What follows is a table of 15 films that contain tungsten. The surface energy and work function in it were calculated at the LDA level with GPAW 26.7.0.

| crystal | crystal structure | film | surface energy (J/m²) | work function (eV) |
|---|---|---|---|---|
| WSi2(110) | I4/mmm | 11.3 Å | 2.61 | 4.557 |
| NiWO4(001) | P2/c | 9.7 Å | 1.58 | 6.182 |
| MnW3(0001) | R-3m | 5.3 Å | 3.53 | 4.397 |
| ReW2(001) | Fmmm | 19.8 Å | 3.72 | 5.211 |
| Al5W(10-10) | P6_322 | 12.6 Å | 2.26 | 4.315 |
| TiWCN(11-20) | P3m1 | 8.6 Å | 3.57 | 4.444 |
| W3Mo2(100) | C2/m | 19.2 Å | 3.83 | 4.593 |
| WSiGe(001) | Cmcm | 9.2 Å | 2.27 | 4.633 |
| W2MoSi6(001) | C222 | 13.1 Å | 2.33 | 4.484 |
| Nb2W3Mo2(001) | C2/m | 14.0 Å | 3.95 | 4.303 |
| Nb2W2Mo(100) | C2/m | 19.4 Å | 3.12 | 3.893 |
| WAs(110) | I4_1md | 3.5 Å | 1.74 | 4.731 |
| TiWO4(100) | I-4m2 | 7.8 Å | 1.26 | 4.173 |
| TaNbWC3(110) | I4mm | 8.8 Å | 1.77 | 4.130 |
| W2Mo(110) | Cmme | 5.1 Å | 3.62 | 4.536 |

In this table I can't see any clear relation between work function and surface energy.